We worked through 10 films that contain chlorine in GPAW, computing the minimum direct gap, electron affinity and ionisation energy of each with LDA, and the results went into the table below. Before any of this, the crystal structures had been relaxed with PBE.

| crystal | crystal structure | film | minimum direct gap (eV) | electron affinity (eV) | ionisation energy (eV) |
|---|---|---|---|---|---|
| BaClF(100) | P4/nmm | 4.4 Å | 5.516 | 2.17 | 7.6 |
| BaCl2(111) | fluorite | 12.8 Å | 5.140 | 2.30 | 7.3 |
| KNaCl2(11-20) | R-3m | 6.4 Å | 3.943 | 2.08 | 6.0 |
| RbLaCl4(11-20) | R-3m | 10.2 Å | 3.850 | 3.20 | 7.0 |
| Rb5H4Cl(001) | I4/mmm | 12.4 Å | 2.542 | 1.26 | 3.8 |
| Rb2TiCl6(111) | Fm-3m | 5.9 Å | 2.206 | 4.76 | 7.0 |
| BiSeCl(010) | Pnma | 8.3 Å | 1.983 | 4.20 | 6.1 |
| CuCl(11-20) | wurtzite | 3.8 Å | 1.552 | 3.65 | 5.2 |
| InAuAsCl(100) | Pmn2_1 | 8.1 Å | 0.753 | 5.23 | 5.8 |
| Cd2AsCl(11-20) | P3m1 | 9.0 Å | 0.647 | 4.76 | 5.4 |

As a tendency rather than a strict rule, the crystals with the larger minimum direct gaps had the smaller electron affinities. Take BaCl2(111) and Rb5H4Cl(001). BaCl2(111) had a larger minimum direct gap (5.140 eV vs. 2.542 eV) but a larger electron affinity (2.30 eV vs. 1.26 eV), which went against the trend. BaClF(100) stood out with the largest minimum direct gap of the set, 5.516 eV, and Cd2AsCl(11-20) with the smallest minimum direct gap, 0.647 eV.